Crystals of space group P-3m1: calculated basal-plane product of resistivity and mean free path, density, Drude plasma energy and volume per atom

The table lists the basal-plane product of resistivity and mean free path, density, Drude plasma energy and volume per atom of 9 crystals of space group P-3m1, which we calculate with PBEsol in VASP.

```
crystal	basal-plane product of resistivity and mean free path (×10⁻¹⁶ Ω m²)	density (g/cm³)	Drude plasma energy (eV)	volume per atom (Å³)
RuOs	5.594	17.7	8.48	13.6
NiAuSn2	9.129	10.7	6.40	19.2
MgZn2Au3	9.213	12.9	8.03	16.0
TiMoC2	10.631	6.7	4.01	10.5
HfTi2C2N	12.187	8.2	5.11	10.5
SrAl2Ga2	12.506	4.0	4.89	23.5
SrCd2Si2	13.851	5.0	4.44	24.4
LaMg2Ge2	15.362	4.5	4.26	24.5
CaAl2Pb2	34.745	6.3	2.83	26.8
```

In most cases, a larger volume per atom goes with a larger basal-plane product of resistivity and mean free path. NiAuSn2 and HfTi2C2N go against this tendency: NiAuSn2 has the larger volume per atom (19.2 Å³ against 10.5 Å³), yet its basal-plane product of resistivity and mean free path is smaller, 9.129 ×10⁻¹⁶ Ω m² against 12.187 ×10⁻¹⁶ Ω m².